### Table of maximum shift of a host atom, outward shift of the neighbours and defect formation energy for point defects in crystals that contain titanium

The table lists the maximum shift of a host atom, outward shift of the neighbours and defect formation energy of 16 point defects in crystals that contain titanium, calculated with SevenNet-l3i5 in SevenNet 0.13.0.

```
crystal    crystal structure                                                    defect  max. shift of a host atom (Å)  mean outward shift of neighbours (Å)  defect formation energy (eV)
HfTi3CN3                 R3m                         N-on-C antisite, cell of 32 atoms                           0.02                                   0.0                        −1.677
ZrHfTi2O8               Pmm2         Hf-on-Ti antisite (site 2 of 2), cell of 24 atoms                           0.20                                   0.1                        −1.496
Ti3Be2Ga               P-3m1                       Ga-on-Be antisite, cell of 36 atoms                           0.57                                   0.0                        −0.448
TiTaNbC3                P3m1                       Ta-on-Nb antisite, cell of 24 atoms                           0.02                                   0.0                        −0.317
TiAlCo2               P4/mmm                       Co-on-Ti antisite, cell of 32 atoms                           0.10                                   0.0                         0.748
Ti2NbN3               I4/mmm                              Nb vacancy, cell of 29 atoms                           0.13                                   0.0                         0.958
Ti3PbO8                 Cmmm  O vacancy (next to 1 O, 1 Pb and 2 Ti), cell of 23 atoms                           0.84                                  −0.2                         1.286
TiAlCu                  P3m1                              Ti vacancy, cell of 26 atoms                           0.03                                   0.0                         1.411
Ti4CN3                  Cmmm           C-on-N antisite (site 1 of 2), cell of 32 atoms                           0.02                                   0.0                         1.688
Hf2TiSnO8               Immm                       Ti-on-Hf antisite, cell of 24 atoms                           0.10                                  −0.1                         1.736
TiAlCo4                F-43m                              Al vacancy, cell of 23 atoms                           0.05                                   0.0                         2.984
Ti3Ir                  Pm-3n                              Ir vacancy, cell of 31 atoms                           0.01                                   0.0                         3.618
TiO2                I4_1/amd                               O vacancy, cell of 29 atoms                           0.31                                   0.2                         4.532
TiSiO4                 F-43m                               O vacancy, cell of 23 atoms                           0.30                                  −0.2                         5.759
Ba2ZrTiO6              Fm-3m                              Ba vacancy, cell of 39 atoms                           0.08                                   0.1                         7.921
Ba2TiSnO6               Amm2                              Ba vacancy, cell of 29 atoms                           0.11                                   0.1                         8.335
```

Extremes of defect formation energy: maximum 8.335 eV (the Ba vacancy in Ba2TiSnO6), minimum −1.677 eV (the N-on-C antisite in HfTi3CN3). The defect formation energy does not follow the outward shift of the neighbours in any consistent way here. The 3 crystals that contain hafnium have a mean defect formation energy of −0.479 eV, the remaining ones 2.960 eV. Energies are for neutral defects. Atoms removed or added are exchanged with the pure elements.